This screening covered 8 crystals of space group Cmm2. Their maximum zone-centre phonon frequency without LO shift, lattice parameter c and lattice parameter b were computed with MACE-MPA-0+D3(BJ) in MACE and are collected in the table.

```
crystal,"max. phonon at Γ, no LO shift (cm⁻¹)",c (Å),b (Å)
MgCd3Se2S2,317.8,5.964,8.43
BeCd3Se2S2,453.5,5.739,8.17
NbCu3Te2S2,397.6,5.621,8.07
ZrHfSn2O8,752.0,6.490,6.84
ZrHfGe2O8,785.1,6.186,6.58
HfGe2SnO8,796.1,6.147,6.55
SiGe2SnO8,846.0,5.875,6.38
Si2GeSnO8,891.1,5.788,6.30
```

MgCd3Se2S2 and Si2GeSnO8 mark the lower and upper limits of the maximum zone-centre phonon frequency without LO shift, with 317.8 cm⁻¹ and 891.1 cm⁻¹ respectively. On the whole, the higher the maximum zone-centre phonon frequency without LO shift, the smaller the lattice parameter b. The rule does not hold for every pair. Although BeCd3Se2S2 has the higher maximum zone-centre phonon frequency without LO shift (453.5 cm⁻¹, compared with 397.6 cm⁻¹ for NbCu3Te2S2), its lattice parameter b of 8.17 Å is larger than the 8.07 Å of NbCu3Te2S2.